This table collects calculated ionisation energy and minimum direct gap for 10 films with (11-20) faces, obtained with TPSS in VASP 6.6.1. The geometries used here come from an earlier relaxation with r2SCAN.

```
crystal            crystal structure    film  ionisation energy (eV)  minimum direct gap (eV)
K2PtC2(11-20)                  P-3m1   7.6 Å                   2.501                      0.4
SnPbTeSe(11-20)                  R3m   8.8 Å                   4.520                      1.1
NaSnP(11-20)                  P6_3mc   3.9 Å                   3.801                      0.9
Cd2TeSe(11-20)                  P3m1   4.4 Å                   5.745                      2.4
Ga2AsP(11-20)                    R3m  11.8 Å                   5.090                      1.5
Zn3SeS2(11-20)                  P3m1   5.8 Å                   5.899                      2.5
AlBN2(11-20)                    P3m1   7.1 Å                   4.924                      2.7
Cs2O(11-20)                     R-3m  12.4 Å                   2.016                      1.0
TiSi3C4(11-20)                  P3m1   7.8 Å                   4.597                      0.8
GeSn2Te2Se(11-20)               P3m1   8.5 Å                   4.752                      1.0
```

The values of minimum direct gap span from 2.7 eV for AlBN2(11-20) down to 0.4 eV for K2PtC2(11-20). The minimum direct gap and the ionisation energy tend to rise together across the table. The tendency does not hold for Cs2O(11-20) and TiSi3C4(11-20). Although Cs2O(11-20) has a larger minimum direct gap, 1.0 eV against 0.8 eV, its ionisation energy of 2.016 eV is lower than the 4.597 eV of TiSi3C4(11-20). Another exception concerns AlBN2(11-20) and Cd2TeSe(11-20). The minimum direct gap of AlBN2(11-20) is larger (2.7 eV against 2.4 eV), but its ionisation energy is lower (4.924 eV against 5.745 eV for Cd2TeSe(11-20)).